## Table of defect formation energy and outward shift of the neighbours for point defects in crystals that contain germanium

The following 16 point defects in crystals that contain germanium were calculated with MACE-MPA-0 in MACE, and the table gives their defect formation energy and outward shift of the neighbours.

```
crystal,crystal structure,defect,defect formation energy (eV),mean outward shift of neighbours (Å)
SiGeSnN4,Pm,"Sn vacancy (site 1 of 2), cell of 27 atoms",3.519,0.658
Ge3C,P6_3mc,"Ge vacancy (next to 1 C), cell of 31 atoms",0.313,0.378
Si5Ge6Sn,Cm,"Sn-on-Ge antisite (site 5 of 6), cell of 36 atoms",0.295,0.138
Si2GeN4,Imma,"Ge vacancy, cell of 55 atoms",4.061,0.115
Ge2SnN4,Imma,"Sn-on-Ge antisite (6-fold site), cell of 28 atoms",0.485,0.097
Si3Ge3N8,Pm,"Si vacancy (site 3 of 3), cell of 27 atoms",11.236,0.055
WMoSi2Ge2,Amm2,"Ge-on-Si antisite (next to 3 Ge, 3 Mo, 2 Si and 2 W), cell of 36 atoms",0.555,0.024
Si4Ge3,R3m,"Si-on-Ge antisite (site 3 of 6), cell of 42 atoms",0.050,-0.048
Si9Ge3N16,P1,"N vacancy (site 14 of 16), cell of 27 atoms",4.723,-0.070
GeSnSb4Te8,P-1,"Sb-on-Te antisite (site 1 of 4), cell of 28 atoms",-0.085,-0.072
CaLaCu4Ge4,C2/m,"Cu vacancy (site 2 of 2), cell of 29 atoms",0.730,-0.089
Hf2SiGeO8,I-4,"O vacancy (next to 1 Si), cell of 23 atoms",5.865,-0.132
Si3Ge5,P3m1,"Ge vacancy (site 5 of 5), cell of 31 atoms",2.622,-0.215
Si3GeO8,P-4,"O vacancy (next to 1 Ge and 1 Si), cell of 23 atoms",4.303,-0.326
ScNbGe2O8,I-4,"O vacancy (site 2 of 2), cell of 23 atoms",3.402,-0.376
Si5Ge2,Cm,"Ge vacancy (site 3 of 4), cell of 41 atoms",2.353,-0.616
```

No clear relation between the outward shift of the neighbours and the defect formation energy is apparent in this table. Of the crystals listed, the Si vacancy in Si3Ge3N8 has the highest defect formation energy, at 11.236 eV, and the Sb-on-Te antisite in GeSnSb4Te8 the lowest, at -0.085 eV. The defects carry no charge, and the atoms added or removed are exchanged with the pure elements.